The table below lists density, formation energy and volume per atom for 8 crystals that contain sulfur, calculated with PET-OMat-S in UPET. Mean atomic mass is fixed by composition and is listed for reference, not as a result.

| crystal | density (g/cm³) | formation energy (eV/atom) | volume per atom (Å³) | mean atomic mass (u) |
|---|---|---|---|---|
| Sc6As2S (C2/m) | 4.06 | −1.08 | 20.526 | 50.18 |
| Zn3SeS2 (P31m) | 4.40 | −0.77 | 21.319 | 56.54 |
| La2BeSb2S (P-6m2) | 4.47 | −0.66 | 34.850 | 93.74 |
| NaPS3 (C2/m) | 1.98 | −0.59 | 25.125 | 30.03 |
| SnPb4S5 (R-3m) | 6.91 | −0.53 | 26.619 | 110.78 |
| Sn2SeS (Imma) | 5.48 | −0.42 | 26.376 | 87.11 |
| Ni3S4 (Fd-3m) | 4.82 | −0.39 | 14.965 | 43.47 |
| Cu3PS4 (Pmn2_1) | 4.16 | −0.28 | 17.470 | 43.73 |

Mean atomic mass tends to follow volume per atom: the entries with a larger volume per atom mostly show a higher mean atomic mass. The tendency breaks for NaPS3 and Sc6As2S. Although the volume per atom of NaPS3 (25.125 Å³) is larger than that of Sc6As2S (20.526 Å³), the mean atomic mass of NaPS3 (30.03 u) is lower than that of Sc6As2S (50.18 u). Volume per atom ranges from 14.965 Å³ for Ni3S4 to 34.850 Å³ for La2BeSb2S.